Crystals of space group R-3c compared by lattice parameter c and mean nearest-neighbour distance

For this comparison I took 8 crystals of space group R-3c and calculated their lattice parameter c and mean nearest-neighbour distance with PBE+D3, using SIESTA 5.4.2. I include the mean atomic mass for reference. It depends only on the formula.

```
crystal   c (Å)  mean atomic mass (u)  mean nearest-neighbour distance (Å)
CdCO3    16.296                 34.48                                1.507
LiBiO3   14.394                 52.78                                1.959
LaGaO3   13.405                 51.33                                2.083
NaNO3    16.469                 17.00                                1.505
LiNO3    14.977                 13.79                                1.449
Al2S3    16.429                 30.03                                2.388
GaBiO3   13.303                 65.34                                2.082
LaAlO3   13.144                 42.78                                2.033
```

Of all the crystals in the table, NaNO3 has the largest lattice parameter c, 16.469 Å. The smallest lattice parameter c, 13.144 Å, belongs to LaAlO3. As a rule of thumb, the mean atomic mass and the lattice parameter c pull in opposite directions here: where the mean atomic mass is higher, the lattice parameter c tends to be smaller.

LiBiO3 and LaAlO3 break the pattern. With 52.78 u, LiBiO3 has the higher mean atomic mass (against 42.78 u for LaAlO3), while its lattice parameter c of 14.394 Å is larger than the 13.144 Å of LaAlO3. Likewise, Al2S3 has a higher mean atomic mass than LiNO3 (30.03 u and 13.79 u), while the lattice parameter c of Al2S3, 16.429 Å, is larger than the 14.977 Å of LiNO3.